Computed change in volume per atom and maximum atomic spin moment for a set of point defects in crystals that contain nickel

This table gathers calculated values of the change in volume per atom and maximum atomic spin moment for 7 point defects in crystals that contain nickel. All of them come from PBEsol calculations run in the unnamed plane-wave code.

| crystal | crystal structure | defect | change in volume (%) | max. spin moment of an atom (μB) |
|---|---|---|---|---|
| ZnFe2Ni3 | P4/mmm | 8.33% Pt | 2.2 | 2.6 |
| Co3Ni3Pt2 | Pmmm | Ru-doped, cell of 32 atoms | 0.8 | 1.9 |
| BaNiO2 | Cmcm | 25% Al | 0.6 | 0.4 |
| Al5Ni3 | C2/m | 16.7% Fe | 0.2 | 1.5 |
| Fe3Ni8Pt | Pmmm | 12.5% Co | -0.1 | 2.9 |
| FeNi | C2 | 8.33% Co | -0.3 | 2.6 |
| NiPt3 | Cu3Au type | 16.7% Zn | -2.0 | 0.6 |

Of the crystals in the table, Fe3Ni8Pt with 12.5% Co has the largest maximum atomic spin moment, at 2.9 μB, and BaNiO2 with 25% Al the smallest maximum atomic spin moment, at 0.4 μB. No clear connection between the maximum atomic spin moment and the change in volume per atom can be seen in these results.